## Values of minimum optical phonon frequency, maximum zone-centre phonon frequency without LO shift and density calculated for crystals of space group P4/mmm

The table lists the calculated minimum optical phonon frequency, maximum zone-centre phonon frequency without LO shift and density of 10 crystals of space group P4/mmm. All values were obtained with PBEsol in the unnamed plane-wave code.

| crystal | min. optical phonon at Γ (cm⁻¹) | max. phonon at Γ, no LO shift (cm⁻¹) | density (g/cm³) |
|---|---|---|---|
| NaVSO2 | -428.7 | 461.2 | 3.519 |
| LuAl2InO6 | -369.2 | 833.8 | 7.441 |
| Mg2HfNbO6 | -239.6 | 812.2 | 5.369 |
| LaYSc2O6 | -211.4 | 795.6 | 5.387 |
| Ti2MnPbO6 | -195.0 | 811.8 | 6.551 |
| In6Rh | 33.3 | 170.8 | 8.036 |
| SrCaSbI | 41.9 | 166.7 | 4.533 |
| TaNb4Mo5 | 49.6 | 259.7 | 10.517 |
| ZrAg5 | 66.1 | 184.0 | 10.027 |
| AlCoAg2 | 93.1 | 273.6 | 8.794 |

In general, a higher minimum optical phonon frequency is accompanied by a higher density. One deviation from the trend is found when SrCaSbI is compared with LuAl2InO6: with a higher minimum optical phonon frequency (41.9 cm⁻¹ against -369.2 cm⁻¹), SrCaSbI nevertheless has a density that is lower (4.533 g/cm³ against 7.441 g/cm³). The tendency is also not followed by AlCoAg2 and TaNb4Mo5. A higher minimum optical phonon frequency is computed for AlCoAg2 (93.1 cm⁻¹) than for TaNb4Mo5 (49.6 cm⁻¹), whereas the density of AlCoAg2, 8.794 g/cm³, is lower than that of TaNb4Mo5, 10.517 g/cm³. When the crystals are divided according to whether they contain oxygen, the mean density is 5.653 g/cm³ for the 5 that do and 8.381 g/cm³ for those that do not. The density ranges from 3.519 g/cm³ for NaVSO2 to 10.517 g/cm³ for TaNb4Mo5.

By convention, imaginary phonon frequencies are reported as negative values in the table. Any such value indicates that the structure is unstable in the form considered.